The following table holds 7 crystals of three elements. For each of them the density of states near the Fermi level and volume per atom were calculated with vdW-DF-cx, and the program used was SIESTA 5.4.2.

| crystal | DOS within 0.2 eV of the Fermi level (states/eV per atom) | volume per atom (Å³) |
|---|---|---|
| ScVI6 (P-31m) | 0.761 | 35.6 |
| LaIrGe (I4_1md) | 0.562 | 22.5 |
| TaPtSe4 (P2/m) | 0.554 | 22.3 |
| Li2InPd (F-43m) | 0.376 | 16.3 |
| LaIrSi3 (I4mm) | 0.325 | 18.1 |
| ZrTi3Si4 (Pm) | 0.302 | 15.5 |
| CuGeO2 (P4/nmm) | 0.302 | 12.9 |

Crystals with a higher density of states near the Fermi level mostly have a larger volume per atom as well. Li2InPd and LaIrSi3 go against this. Although Li2InPd has the higher density of states near the Fermi level of the two (0.376 states/eV per atom and 0.325 states/eV per atom), its volume per atom of 16.3 Å³ is smaller than the 18.1 Å³ of LaIrSi3.